## Calculated maximum atomic spin moment and maximum gap near the Fermi level of point defects in crystals that contain potassium

We calculate the maximum atomic spin moment and maximum gap near the Fermi level of 10 point defects in crystals that contain potassium with r2SCAN in GPAW 26.7.0, and the table below gives the results.

| crystal | crystal structure | defect | max. spin moment of an atom (μB) | max. gap near the Fermi level (eV) |
|---|---|---|---|---|
| KCrS2 | R-3m | Na-doped, cell of 28 atoms | 2.9 | 1.78 |
| K2Te | antifluorite | Sb-doped, cell of 24 atoms | 0.3 | 1.65 |
| KCl | rock salt | K vacancy, cell of 31 atoms | 0.1 | 5.91 |
| K2GeF6 | P-3m1 | F interstitial, cell of 28 atoms | 0.5 | 4.46 |
| CsRbKCrF6 | F-43m | Cs-on-Rb antisite, cell of 40 atoms | 2.7 | 3.67 |
| KInTe2 | I4/mcm | K-on-In antisite, cell of 32 atoms | 0.1 | 1.36 |
| K2TaNbO6 | Fm-3m | Ta vacancy, cell of 39 atoms | 0.4 | 1.39 |
| KIF4 | I4/mcm | Te-doped, cell of 24 atoms | 0.4 | 1.63 |
| KAlSiO4 | P31c | In-doped, cell of 42 atoms | 0.1 | 4.61 |
| K2PdCl4 | P4/mmm | K vacancy, cell of 27 atoms | 0.1 | 1.77 |

For these crystals, the maximum gap near the Fermi level tells us little about the maximum atomic spin moment: the two show no clear relation. The maximum gap near the Fermi level of Na-doped KCrS2 is 1.78 eV and that of the K vacancy in K2PdCl4 is 1.77 eV, almost the same, yet the maximum atomic spin moment differs clearly, 2.9 μB against 0.1 μB.